A table of crystals of three elements with their density and volume per atom

For 8 crystals of three elements, the table gives the density and volume per atom. These are calculated values, obtained with HSE06 in the unnamed code. The mean atomic mass is fixed by the composition, so it is given here without any calculation.

| crystal | structure | density (g/cm³) | mean atomic mass (u) | volume per atom (Å³) |
|---|---|---|---|---|
| In2BiSb | P-4m2 | 6.31 | 140.1 | 36.88 |
| Cd2TeSe | P-4m2 | 5.59 | 107.8 | 32.02 |
| CdHg3Se4 | P-43m | 7.28 | 128.8 | 29.39 |
| CdGeAs2 | I-42d | 5.50 | 83.7 | 25.30 |
| Al2InAs3 | Imm2 | 4.44 | 65.6 | 24.55 |
| BaHCl | P4/nmm | 4.12 | 57.9 | 23.32 |
| Al4SbP3 | P-4m2 | 2.97 | 40.3 | 22.53 |
| GaBAs2 | I-42d | 5.40 | 57.6 | 17.73 |

Of all the crystals in the table, CdHg3Se4 has the highest density, 7.28 g/cm³, and Al4SbP3 the lowest, 2.97 g/cm³. If we compare two crystals, the one with the higher mean atomic mass will in most cases also have the higher density. In2BiSb and CdHg3Se4 go against this. Although In2BiSb has the higher mean atomic mass of the two (140.1 u and 128.8 u), its density of 6.31 g/cm³ is lower than the 7.28 g/cm³ of CdHg3Se4. Density is mean atomic mass over volume per atom. In In2BiSb the atoms are heavier than in CdHg3Se4, but they are also spread out more, 36.88 Å³ versus 29.39 Å³ per atom, and that is what makes In2BiSb the less dense crystal.